# Notes on crystals that contain hafnium: formation energy and mean nearest-neighbour distance

Here are 10 crystals that contain hafnium. For each one we give the formation energy and mean nearest-neighbour distance, calculated with r2SCAN in VASP.

| crystal | formation energy (eV/atom) | mean nearest-neighbour distance (Å) |
|---|---|---|
| Ca3Sc2HfO9 (P-3m1) | −3.14 | 2.15 |
| Hf2N2O (P2) | −2.49 | 2.08 |
| HfTi3N4 (I4/mmm) | −1.96 | 2.15 |
| HfGe4SnO8 (P2/m) | −1.85 | 1.99 |
| Zr2HfN2 (P2/m) | −1.66 | 2.27 |
| Hf8C3N3 (C2/m) | −1.35 | 2.23 |
| Hf2TaC3 (C2/m) | −1.07 | 2.27 |
| Hf3Nb2Se10 (I4/mmm) | −0.82 | 2.79 |
| HfNi3 (R-3m) | −0.52 | 2.51 |
| HfSi2GeTe8 (P3m1) | 0.30 | 2.54 |

In most cases a larger mean nearest-neighbour distance goes with a higher formation energy. Take Ca3Sc2HfO9 and HfGe4SnO8. The mean nearest-neighbour distance of Ca3Sc2HfO9 is larger, 2.15 Å against 1.99 Å. But its formation energy is lower, −3.14 eV/atom against −1.85 eV/atom. The 3 crystals that contain oxygen have a mean formation energy of −2.49 eV/atom. For the others the mean is −1.01 eV/atom. HfSi2GeTe8 has the highest formation energy in the table, at 0.30 eV/atom. Ca3Sc2HfO9 has the lowest formation energy, at −3.14 eV/atom.